We calculated the formation energy and volume per atom of 12 crystals that contain sulfur with PET-OMAD-S, using UPET. The results are shown in the table below. The column with the mean atomic mass is different from the others, because it depends only on the formula and not on any calculation.

```
crystal       structure  formation energy (eV/atom)  volume per atom (Å³)  mean atomic mass (u)
CdHgS2           P4/mmm                     -0.3067                19.960                 94.28
Sn4TeSeS2            Pm                     -0.4037                26.222                 93.19
Sn4TeSeS2          Pmmm                     -0.3663                26.314                 93.19
Cd2SeS       I2_12_12_1                     -0.5958                26.369                 83.96
HfSnS4       I2_12_12_1                     -0.8431                23.969                 70.91
Na2BiSbSeS3        Pmm2                     -0.6889                23.052                 68.98
MgZn3TeSe2S          Pm                     -0.7050                23.837                 67.26
GeSeS                Pc                     -0.2749                25.072                 61.22
CsRbCu2S4          Amm2                     -0.5725                32.434                 59.21
Zn2InCuS4         I-42m                     -0.6659                19.969                 54.67
KAuH2S2              Pm                     -0.3652                18.926                 50.37
KS             P6_3/mmc                     -0.1978                38.973                 35.58
```

The formation energy and the volume per atom show no clear connection in these results.